Using the unnamed code with HSE06, the formation energy and band gap were calculated for 14 crystals that contain copper. The table shows the results.

\begin{tabular}{lrrr}
\hline
crystal & structure & formation energy (eV/atom) & band gap (eV) \\
\hline
CuAg & WC type & 0.11 & 0.0 \\
TiCu4Ag & F-43m & 0.02 & 0.0 \\
Cu7Si & Fm-3m & -0.04 & 0.0 \\
NiCuAg2Sn4 & C2/m & -0.04 & 0.0 \\
NbAlCu2 & P4/mmm & -0.11 & 0.0 \\
Ta2CuRu & Cmmm & -0.14 & 0.0 \\
Cu3Pd & P6\_3/mmc & -0.16 & 0.0 \\
CuBSe2 & I-42d & -0.24 & 2.4 \\
InCu2BSe4 & I-4 & -0.39 & 1.8 \\
Ga2CuAgTe2Se2 & C2 & -0.49 & 1.2 \\
Ga4Cu2P2Se3S & C2 & -0.60 & 1.3 \\
Al2CuAuS4 & I-4 & -0.85 & 2.5 \\
BaSrCuO3 & Pmmm & -1.98 & 0.0 \\
Y2Cu2SeSO2 & Imma & -2.19 & 2.5 \\
\hline
\end{tabular}

On the whole, the formation energy is lower where the band gap is larger. Compare CuBSe2 with BaSrCuO3. The band gap of CuBSe2 is larger (2.4 eV against 0.0 eV), while its formation energy is higher (−0.24 eV/atom against −1.98 eV/atom). Splitting the table, the 3 crystals that contain sulfur give a mean formation energy of −1.21 eV/atom and the remaining ones −0.31 eV/atom.